# Crystals of space group Fmm2 and their computed mean nearest-neighbour distance and density of states near the Fermi level

I calculated the mean nearest-neighbour distance and density of states near the Fermi level of 11 crystals of space group Fmm2 with r2SCAN, using VASP 6.6.1, and put the results in the table below. The mean atomic mass in the table is taken from the formula and is not a calculation result.

| crystal | mean atomic mass (u) | mean nearest-neighbour distance (Å) | DOS within 0.2 eV of the Fermi level (states/eV per atom) |
|---|---|---|---|
| PtIr7 | 192.6 | 2.7146 | 1.2 |
| PtRu7 | 112.8 | 2.6465 | 0.8 |
| Si3C | 24.1 | 1.9432 | 0.1 |
| Al3Cu2Ru | 51.5 | 2.4193 | 0.4 |
| NbAl5AgW2 | 78.2 | 2.6244 | 0.5 |
| Al4TeSeS2 | 47.3 | 2.4890 | 0.1 |
| TaWMoSi6 | 69.9 | 2.6175 | 0.3 |
| Nb3W2Mo2 | 119.8 | 2.7433 | 0.6 |
| TaWMo | 153.6 | 2.7296 | 0.5 |
| Ta3Si4Ge2 | 88.9 | 2.6906 | 0.3 |
| W2MoSi4Ge2 | 80.1 | 2.5965 | 0.1 |

The mean nearest-neighbour distance and the mean atomic mass follow each other fairly well: a larger mean nearest-neighbour distance mostly means a higher mean atomic mass, with some exceptions. It doesn't hold for every pair. For Nb3W2Mo2 I get a mean nearest-neighbour distance of 2.7433 Å and a mean atomic mass of 119.8 u, for PtIr7 a mean nearest-neighbour distance of 2.7146 Å and a mean atomic mass of 192.6 u, so Nb3W2Mo2 has the larger mean nearest-neighbour distance but its mean atomic mass is lower.

The mean nearest-neighbour distance ranges from 1.9432 Å for Si3C up to 2.7433 Å for Nb3W2Mo2. PtIr7 and Ta3Si4Ge2 have nearly the same mean nearest-neighbour distance (2.7146 Å and 2.6906 Å), but their mean atomic mass differs clearly: 192.6 u against 88.9 u.